# Computed change in volume per atom, maximum atomic spin moment and distance to the site's neighbours of point defects in crystals that contain phosphorus

For 6 point defects in crystals that contain phosphorus, we calculated the change in volume per atom, maximum atomic spin moment and distance to the site's neighbours with r2SCAN, using the unnamed code. The results are given below.

```
crystal,crystal structure,defect,change in volume (%),max. spin moment of an atom (μB),mean distance to neighbours (Å)
CuPN2,I-42d,"Sn-doped, cell of 40 atoms",3.7,0.11,2.00
GaAlP2,R3m,"S-doped, cell of 28 atoms",0.4,0.28,2.46
KPH2O4,Fdd2,"Si-doped, cell of 32 atoms",2.7,0.38,1.63
GaP,zinc blende,"Co-doped, cell of 54 atoms",-0.6,1.86,2.26
HgPt5P,P4/mmm,"Fe-doped, cell of 28 atoms",-0.4,3.37,2.85
InP,rock salt,12.5% Fe,-2.9,3.38,2.57
```

Where the maximum atomic spin moment is larger, the change in volume per atom is usually smaller. The trend does not hold for Si-doped KPH2O4 and S-doped GaAlP2. Although the maximum atomic spin moment of Si-doped KPH2O4 is larger (0.38 μB compared with 0.28 μB), its change in volume per atom is larger, at 2.7 % against 0.4 %. Of the crystals in the table, Sn-doped CuPN2 has the largest change in volume per atom (3.7 %) and InP with 12.5% Fe the smallest change in volume per atom (−2.9 %).